Exercise: maximum atomic spin moments of crystals of space group Imm2

Below are 7 crystals of space group Imm2. Their maximum atomic spin moments were computed at the PBEsol level with Quantum ESPRESSO. Note on the mass column: it comes from the formula alone, not from the calculations.

\begin{tabular}{lrr}
\hline
crystal & max. spin moment of an atom (μB) & mean atomic mass (u) \\
\hline
KLaRu2O6 & 0.874 & 47.61 \\
LiLaRu2O6 & 0.395 & 44.40 \\
NaLaRu2O6 & 0.725 & 46.00 \\
MnZn2Ge2 & 3.149 & 66.19 \\
Zn2CoO3 & 2.230 & 39.62 \\
CoNiCu2 & 1.660 & 61.18 \\
Ga3Fe3N4Cl4 & 3.080 & 41.04 \\
\hline
\end{tabular}

Does the maximum atomic spin moment follow the mean atomic mass? For these crystals, no clear pattern emerges. Take LiLaRu2O6 0.395 μB, NaLaRu2O6 0.725 μB, KLaRu2O6 0.874 μB. From one member to the next, a single element is replaced by the one below it in its group. Each step increases the maximum atomic spin moment.